For each of 8 crystals that contain beryllium, the table gives maximum zone-centre phonon frequency without LO shift, basal-plane lattice thermal conductivity at 300 K and density. These are PBEsol results obtained with VASP 6.6.1.

| crystal | max. phonon at Γ, no LO shift (cm⁻¹) | basal-plane lattice thermal conductivity at 300 K (W/(m K)) | density (g/cm³) |
|---|---|---|---|
| LiBeSb (P6_3mc) | 461.9 | 11 | 4.600 |
| Be4Te3Se (P-4m2) | 555.7 | 49 | 4.978 |
| BeHgS2 (P3m1) | 582.3 | 3 | 5.918 |
| ZnBeHgS3 (P3m1) | 588.8 | 3 | 5.317 |
| CaBe2N2 (I4/mcm) | 1112.8 | 16 | 2.765 |
| CsBe2BO3F2 (R32) | 1282.4 | 4 | 3.374 |
| RbBe2BO3F2 (R32) | 1290.7 | 5 | 2.940 |
| KBe2BO3F2 (R32) | 1298.0 | 4 | 2.397 |

The table shows a tendency toward a lower maximum zone-centre phonon frequency without LO shift in crystals with a higher density. Against the tendency: density 5.918 g/cm³ for BeHgS2 and 4.600 g/cm³ for LiBeSb, maximum zone-centre phonon frequency without LO shift 582.3 cm⁻¹ and 461.9 cm⁻¹. The maximum zone-centre phonon frequency without LO shift of BeHgS2 is thus higher despite its higher density. The 3 crystals that contain boron have a mean maximum zone-centre phonon frequency without LO shift of 1290.4 cm⁻¹, the others one of 660.3 cm⁻¹. Not all of these crystals are known to be makeable. Calculations of this kind cannot show this, and some exist only on paper.